# Table of entropy at 298 K, minimum optical phonon frequency and heat capacity at 300 K for crystals of two elements

The table lists entropy at 298 K, minimum optical phonon frequency and heat capacity at 300 K for 9 crystals of two elements, calculated with LDA in Quantum ESPRESSO 7.5. Only the mean atomic mass is not a calculated quantity, as it is set by the formula.

| crystal | structure | entropy at 298 K (J/(K·mol of atoms)) | min. optical phonon at Γ (cm⁻¹) | isobaric heat capacity at 300 K (J/(K·mol of atoms)) | mean atomic mass (u) |
|---|---|---|---|---|---|
| ScH2 | fluorite | 9.18 | 1051.7 | 9.9 | 15.66 |
| Na2Se | antifluorite | 36.01 | 169.0 | 24.5 | 41.65 |
| TiH2 | I4/mmm | 8.84 | 1175.2 | 9.1 | 16.63 |
| MgH2 | rutile | 10.77 | 183.9 | 11.9 | 8.77 |
| OsP2 | Pnnm | 20.28 | 157.1 | 20.7 | 84.06 |
| Al2Ru | Fddd | 21.48 | 135.5 | 21.6 | 51.68 |
| SrCl2 | fluorite | 36.32 | 155.7 | 24.6 | 52.84 |
| CaH2 | fluorite | 11.68 | 729.8 | 12.7 | 14.03 |
| NbH2 | fluorite | 11.16 | 1136.1 | 9.5 | 31.64 |

Where the entropy at 298 K is higher, the heat capacity at 300 K is usually higher too. One case against the tendency is NbH2 versus ScH2: entropy at 298 K 11.16 J/(K·mol of atoms) against 9.18 J/(K·mol of atoms), but heat capacity at 300 K 9.5 J/(K·mol of atoms) against 9.9 J/(K·mol of atoms), so the heat capacity at 300 K of NbH2 is lower. The entropy at 298 K spans from 8.84 J/(K·mol of atoms) for TiH2 to 36.32 J/(K·mol of atoms) for SrCl2. Mean entropy at 298 K: 10.33 J/(K·mol of atoms) for the 5 crystals that contain hydrogen, 28.52 J/(K·mol of atoms) for the others.